Results for crystals that contain gallium: minimum direct gap, elastic constant C11, elastic constant C33 and elastic constant C44

The table lists the minimum direct gap, elastic constant C11, elastic constant C33 and elastic constant C44 of 9 crystals that contain gallium, all calculated with PBE+D3(BJ) in CP2K 2026.2.

| crystal | structure | minimum direct gap (eV) | C11 (GPa) | C33 (GPa) | C44 (GPa) |
|---|---|---|---|---|---|
| GaInS2 | R3m | 0.912 | 91.81 | 44.64 | 12.6 |
| Al2GaN3 | I-4m2 | 3.238 | 379.56 | 271.31 | 169.4 |
| Al2GaSb3 | I-4m2 | 0.772 | 97.48 | 81.46 | 38.7 |
| Al2GaSb3 | P3m1 | 0.554 | 98.82 | 105.58 | 27.3 |
| Al2GaP3 | P3m1 | 2.149 | 162.83 | 168.86 | 44.4 |
| GaAlP2 | R3m | 1.897 | 164.88 | 169.40 | 44.8 |
| Ga2SbP | P-4m2 | 0.297 | 122.73 | 100.35 | 49.8 |
| GaInSe2 | P6_3mc | 0.367 | 75.91 | 61.67 | 10.0 |
| GaCu2BSe4 | I-4 | 0.864 | 110.21 | 109.04 | 40.9 |

No crystal in the table exceeds the minimum direct gap of Al2GaN3, and none falls below that of Ga2SbP. Crystals with a larger minimum direct gap mostly have a higher elastic constant C33 as well. GaInS2 and Al2GaSb3 (P3m1) go against this tendency. GaInS2 has the larger minimum direct gap (0.912 eV against 0.554 eV), yet its elastic constant C33, 44.64 GPa, is lower than that of Al2GaSb3 (P3m1), 105.58 GPa. The 5 crystals that contain aluminium have a mean minimum direct gap of 1.722 eV, the others one of 0.610 eV.